Listed below are 14 crystals that contain copper with their net spin moments per atom. These are calculated values, obtained with r2SCAN in VASP. The mean atomic mass in the table is not a result of the calculations. It follows directly from the formula.

| crystal | structure | mean atomic mass (u) | net moment per atom (μB) |
|---|---|---|---|
| FeCu3 | Cu3Au type | 61.6 | 0.747 |
| AlNiCu3 | Cm | 55.3 | 0.074 |
| MnCuAgSnSe4 | I-4 | 82.6 | 0.624 |
| Zn2CuAs2O8 | P-1 | 36.3 | 0.077 |
| VMnCuO4 | Cmcm | 33.3 | 0.714 |
| Al2CuO4 | spinel | 25.9 | 0.143 |
| Co3NiCu8Ag4 | P3m1 | 73.5 | 0.425 |
| Al5CoCu3 | P2/m | 42.7 | 0.169 |
| CoCu2Ag | P3m1 | 73.5 | 0.496 |
| Hf2ZnCuO6 | R3 | 58.2 | 0.100 |
| CuCrO2 | R-3m | 36.9 | 0.750 |
| CoCu2SiS4 | I-42m | 42.8 | 0.000 |
| CuRh2O4 | spinel | 47.6 | 0.143 |
| MnCu2SnSe4 | I-42m | 77.1 | 0.625 |

Of the crystals in the table, CuCrO2 has the largest net spin moment per atom, at 0.750 μB, and CoCu2SiS4 has the smallest net spin moment per atom, at 0.000 μB. Across these crystals, the mean atomic mass and the net spin moment per atom vary without any clear relation to each other. Zn2CuAs2O8 and CuCrO2 have nearly the same mean atomic mass (36.3 u and 36.9 u) but clearly different values of net spin moment per atom (0.077 μB and 0.750 μB). Averaged over the 3 crystals that contain manganese, the net spin moment per atom is 0.654 μB. For the remaining crystals it is 0.284 μB.